# On the volume per atom and formation energy of crystals of space group Fm-3m that contain molybdenum

The following table holds calculated volume per atom and formation energy for 9 crystals of space group Fm-3m that contain molybdenum. The calculations used PBEsol and were run in VASP.

| crystal | volume per atom (Å³) | formation energy (eV/atom) |
|---|---|---|
| Hg6Mo | 21.72 | 0.1772 |
| NiMoPb2O6 | 12.16 | -1.4409 |
| Zn6Mo | 15.59 | -0.0073 |
| Ca2NiMoO6 | 11.41 | -2.2373 |
| Sr2NiMoO6 | 11.93 | -2.3243 |
| CrMo3 | 14.36 | 0.0568 |
| Ba2NiMoO6 | 12.84 | -2.2929 |
| NbMo3 | 15.80 | -0.0911 |
| Ba2NiMoS6 | 20.64 | -1.0030 |

A larger volume per atom is, for the most part, accompanied by a higher formation energy. Compare Ba2NiMoS6 and CrMo3: the first has the larger volume per atom, 20.64 Å³ against 14.36 Å³, but its formation energy is lower, -1.0030 eV/atom against 0.0568 eV/atom. Along Ca2NiMoO6 11.41 Å³, Sr2NiMoO6 11.93 Å³, Ba2NiMoO6 12.84 Å³, where a single element moves down its group, the volume per atom grows at every step. A mean volume per atom of 12.09 Å³ is found for the 4 crystals that contain oxygen, compared with 17.62 Å³ for the rest. With 21.72 Å³, Hg6Mo has the largest volume per atom of all, while the volume per atom of Ca2NiMoO6, 11.41 Å³, is the smallest in the table.